**Calculated formation energy, density, mean nearest-neighbour distance and band gap of crystals of space group Cm**

We calculated the formation energy, density, mean nearest-neighbour distance and band gap for 19 crystals of space group Cm and collected the results in the table below. The method was r2SCAN+D3(BJ), and the program was the unnamed code.

```
crystal       formation energy (eV/atom)  density (g/cm³)  mean nearest-neighbour distance (Å)  band gap (eV)
Sb4TeSe5                          -0.251              6.0                                 2.83           0.29
In2SbBr                           -0.359              5.3                                 2.83           0.69
HgCdTe2                           -0.346              6.8                                 2.82           0.30
ZrHf3Te5Se3                       -1.200              7.1                                 2.76           0.00
TaSnTe2Se2                        -0.397              7.3                                 2.71           0.00
HfTaTe2Se2                        -0.893              8.2                                 2.68           0.00
Sn4Se7S                           -0.459              5.7                                 2.67           1.00
Ga2SbBr                           -0.279              4.9                                 2.58           0.94
ZrHf3Se3S5                        -1.761              6.0                                 2.57           0.88
AlGa3GeSb2Te                      -0.217              5.1                                 2.52           0.61
Al3Tl3TeSe5                       -0.547              5.8                                 2.50           1.16
HfTiV2Si8                         -0.433              5.6                                 2.47           0.00
GaInAsP                           -0.374              5.1                                 2.45           0.79
V2W2Te3S5                         -0.700              6.9                                 2.44           0.00
Ta2WMoS8                          -1.148              6.7                                 2.42           0.00
Nb2W2MoS10                        -1.124              5.9                                 2.41           0.00
ReMo3Se2S6                        -0.829              6.2                                 2.41           0.00
Si2Te3S                           -0.220              3.9                                 2.33           0.93
Si5Ge2C5                           0.550              3.2                                 1.83           0.00
```

- Next we compared the density with the formation energy. Crystals with a higher density mostly had a lower formation energy, though not in every case.
- Not all crystals followed this. Compared with Nb2W2MoS10, TaSnTe2Se2 had a higher density, 7.3 g/cm³ against 5.9 g/cm³, and still a higher formation energy, -0.397 eV/atom against -1.124 eV/atom.
- It was also useful to average by group. For the 3 crystals that contain silicon, the mean formation energy came to -0.034 eV/atom, compared with -0.680 eV/atom for the remaining crystals.